Calculated maximum atomic spin moment, outward shift of the neighbours, maximum gap near the Fermi level and defect formation energy for point defects in crystals that contain thorium

The maximum atomic spin moment, outward shift of the neighbours, maximum gap near the Fermi level and defect formation energy of 6 point defects in crystals that contain thorium are tabulated below. I obtained them from calculations with PBEsol, carried out in the unnamed code.

```
crystal,crystal structure,defect,max. spin moment of an atom (μB),mean outward shift of neighbours (Å),max. gap near the Fermi level (eV),defect formation energy (eV)
Th2CeO6,Immm,"Ce vacancy, cell of 35 atoms",0.36,0.17,1.646,17.07
ThCl4,I4_1/amd,"Cl vacancy, cell of 29 atoms",0.20,-0.29,3.704,3.60
Th2SiGeO8,I-4m2,"Si vacancy, cell of 47 atoms",0.78,0.10,3.760,15.60
ThCs2Cl6,P-3m1,"Cl vacancy, cell of 26 atoms",0.25,0.10,4.330,4.35
ThSiO4,I4_1/amd,"Th vacancy, cell of 35 atoms",0.39,0.12,4.467,19.30
ThNa2F6,P-62m,"Na vacancy, cell of 26 atoms",0.08,-0.05,6.694,6.48
```

Defect formation energy and outward shift of the neighbours broadly move together. Most crystals with a higher defect formation energy also have a larger outward shift of the neighbours. Not every crystal fits. Compared with the Ce vacancy in Th2CeO6, the Th vacancy in ThSiO4 has a higher defect formation energy (19.30 eV versus 17.07 eV) but a smaller outward shift of the neighbours (0.12 Å versus 0.17 Å). I find the largest outward shift of the neighbours for the Ce vacancy in Th2CeO6, 0.17 Å, and the smallest outward shift of the neighbours for the Cl vacancy in ThCl4, −0.29 Å. For the defects, which are neutral, the energies assume exchange of atoms with the pure elements.